A table of density of states near the Fermi level and defect formation energy for point defects in crystals that contain sulfur

GPAW 26.7.0 calculations at the r2SCAN+D3(BJ) level supplied the density of states near the Fermi level and defect formation energy of the 10 point defects in crystals that contain sulfur collected here.

```
crystal,crystal structure,defect,DOS within 0.4 eV of the Fermi level (states/eV per atom),defect formation energy (eV)
Ta2WMoS8,Pmm2,"S vacancy (next to 1 Mo and 2 Ta), cell of 23 atoms",0.33,3.30
Nb2ReMoS8,Pmm2,"Nb vacancy (site 2 of 2), cell of 23 atoms",0.54,7.89
TaMoSe2S2,P-6m2,"Se vacancy, cell of 23 atoms",0.41,3.20
Sn2TeSe2S,Pm,"Sn vacancy (next to 1 S, 3 Se and 2 Te), cell of 23 atoms",0.19,3.07
NbW2MoS8,Pmm2,"W vacancy (site 1 of 2), cell of 23 atoms",0.52,6.58
ZrWMo2S8,Pmm2,"W-on-Mo antisite (site 2 of 2), cell of 24 atoms",0.25,0.20
Hf2TeSe2S,P3m1,"Hf interstitial, cell of 25 atoms",0.29,-0.89
Pt3TeSe4S,Cm,"Te-on-Pt antisite (next to 2 S and 4 Se), cell of 27 atoms",0.25,1.72
HfTaTe2S2,P3m1,"Ta interstitial, cell of 25 atoms",0.34,0.36
TaWTeS3,P3m1,"W vacancy, cell of 23 atoms",0.49,3.32
```

Across the table, densities of states near the Fermi level run from 0.19 states/eV per atom for the Sn vacancy in Sn2TeSe2S to 0.54 states/eV per atom for the Nb vacancy in Nb2ReMoS8. In most rows, defect formation energy and density of states near the Fermi level move together: a higher defect formation energy usually comes with a higher density of states near the Fermi level. One pair that goes against it is the Sn vacancy in Sn2TeSe2S and the Hf interstitial in Hf2TeSe2S. Although the Sn vacancy in Sn2TeSe2S has the higher defect formation energy, 3.07 eV compared with −0.89 eV, its density of states near the Fermi level of 0.19 states/eV per atom is lower than the 0.29 states/eV per atom of the Hf interstitial in Hf2TeSe2S. Similar defect formation energies, 3.30 eV for the S vacancy in Ta2WMoS8 and 3.32 eV for the W vacancy in TaWTeS3, go here with clearly different densities of states near the Fermi level, 0.33 states/eV per atom and 0.49 states/eV per atom. A mean density of states near the Fermi level of 0.28 states/eV per atom for the 4 crystals that contain selenium stands against 0.41 states/eV per atom for all the others.

The defect energies are for neutral defects, with atoms exchanged with the pure elements.